### Table of volume per atom, bulk modulus and Young's modulus for crystals of space group Cm that contain sulfur

The volume per atom, bulk modulus and Young's modulus given here for 17 crystals of space group Cm that contain sulfur are results of Stillinger-Weber calculations run in LAMMPS 22 Jul 2025.

```
crystal        volume per atom (Å³)  bulk modulus (GPa)  Young's modulus (GPa)
Cd3Hg3SeS5                   25.452                62.1                     79
Zn3Cd2Se2S3                  22.988                70.3                     91
Hg2SeS                       26.576                59.4                     57
Zn4Cd2Te3S3                  25.529                70.7                     79
Zn4Cd2Te2SeS3                24.654                72.2                     83
Zn5CdTe2S4                   23.461                81.3                     88
Zn3Cd3Te5S                   29.387                52.3                     59
Zn6TeSe3S2                   22.796                81.0                     86
Zn5CdTe2Se3S                 24.987                73.0                     84
Zn5HgTe5S                    27.574                63.5                     61
ZnCd2Hg2S5                   23.857                65.6                     75
Zn3CdHg2S6                   22.271                84.0                     84
ZnHg3Te2S2                   27.591                60.6                     53
Cd8Te6SeS                    31.906                45.7                     58
Zn3HgTe2SeS                  26.028                67.5                     69
Zn2SeS                       21.446                81.4                     88
Cd2SeS                       26.230                57.2                     89
```

A higher Young's modulus mostly goes with a smaller volume per atom in this table. Cd2SeS and ZnCd2Hg2S5 are one exception to this tendency: Cd2SeS has the higher Young's modulus (89 GPa against 75 GPa), yet its volume per atom is larger (26.230 Å³ against 23.857 Å³). Of all entries, Zn3Cd2Se2S3 has the highest Young's modulus (91 GPa) and ZnHg3Te2S2 the lowest Young's modulus (53 GPa).